The table lists the density and minimum optical phonon frequency of 10 crystals of three elements, calculated with AM05 in VASP.

\begin{tabular}{lrr}
\hline
crystal & density (g/cm³) & min. optical phonon at Γ (cm⁻¹) \\
\hline
ZrSiO4 (F-43m) & 2.2 & 53.12 \\
Al3SbAs2 (I-4m2) & 3.9 & 69.24 \\
SrMgO2 (P4/mmm) & 4.3 & -235.32 \\
CuAgCl2 (R3m) & 4.6 & 21.45 \\
ZrSiO4 (I4\_1/amd) & 4.6 & 133.68 \\
MgInSb (half-Heusler) & 5.0 & 95.04 \\
Be4Te3O (P-43m) & 5.2 & 98.54 \\
Ga3SbAs2 (I-4m2) & 5.4 & 55.28 \\
MgAgSb (half-Heusler) & 6.2 & 136.32 \\
TaNi2Si2 (I4/mmm) & 9.4 & 139.62 \\
\hline
\end{tabular}

The highest density in the table belongs to TaNi2Si2, at 9.4 g/cm³, and the lowest to ZrSiO4 (F-43m), at 2.2 g/cm³. Where the minimum optical phonon frequency is higher, the density is usually higher too.

The tendency fails for ZrSiO4 (I4_1/amd) and Ga3SbAs2. Although ZrSiO4 (I4_1/amd) has the higher minimum optical phonon frequency, 133.68 cm⁻¹ against 55.28 cm⁻¹, its density of 4.6 g/cm³ is lower than the 5.4 g/cm³ of Ga3SbAs2. Of the crystals listed, 4 contain oxygen. Their mean density is 4.1 g/cm³, while that of the others is 5.8 g/cm³.

In the phonon frequency table, a negative entry stands for an imaginary frequency, which means the structure is not stable as given.